### Calculated longitudinal speed of sound, volume per atom and shear modulus for crystals that contain silicon

Listed here are 10 crystals that contain silicon and their longitudinal speed of sound, volume per atom and shear modulus, each value calculated by VASP 6.6.1 with PBEsol.

```
crystal                longitudinal speed of sound (km/s)  volume per atom (Å³)  shear modulus (GPa)
Si2GeSnO8 (P2)                                        8.7                 9.111               131.09
ZrSi2GeO8 (C2/m)                                      9.2                 9.426               137.08
SiGe3C4 (P-43m)                                       8.8                11.480               159.54
Si3PbC4 (Pmm2)                                        7.9                11.918               139.67
PdIrSi2 (Pmm2)                                        5.5                13.650                85.51
SiSn2C3 (Cmc2_1)                                      7.2                13.775               113.95
CoPdSi4 (P4/mmm)                                      6.5                13.979                52.80
HfPdSi (half-Heusler)                                 5.1                17.988                64.91
HfNbSi (P3m1)                                         4.6                18.470                41.82
Mg8SiSn3 (Pm-3m)                                      5.1                24.360                29.24
```

Volume per atom spans from 9.111 Å³ for Si2GeSnO8 to 24.360 Å³ for Mg8SiSn3. A larger volume per atom generally goes with a lower longitudinal speed of sound here, though not in every case. ZrSi2GeO8 and Si2GeSnO8 go against this: ZrSi2GeO8 has the larger volume per atom (9.426 Å³ against 9.111 Å³) but the higher longitudinal speed of sound (9.2 km/s against 8.7 km/s).